This table gives volume per atom and density for 9 crystals of space group Cmmm. None of these values are measured. They come from PBE calculations carried out in VASP 6.6.1.

```
crystal	volume per atom (Å³)	density (g/cm³)
TaNbMo2	16.90	11.4
TaIr3O8	11.32	10.8
In2Ag9Au	18.60	10.4
In3Ni2Au	19.39	9.4
Y2MgNiAg	22.51	5.4
Ti2CN	9.87	5.1
TiSi	14.57	4.3
Mg2TiB6	9.17	3.2
BaSrAl8	23.10	3.2
```

Averaged over the 3 crystals that contain titanium, the density is 4.2 g/cm³. For the remaining crystals the mean is 8.4 g/cm³. In this table there is no clear relation between the density and the volume per atom. Density here is computed as the mean atomic mass in u divided by the volume per atom in Å³, and then multiplied by 1.6605 to express it in g/cm³.

The volumes here come from PBE, which usually gives them slightly larger than measured. The densities are therefore slightly too low.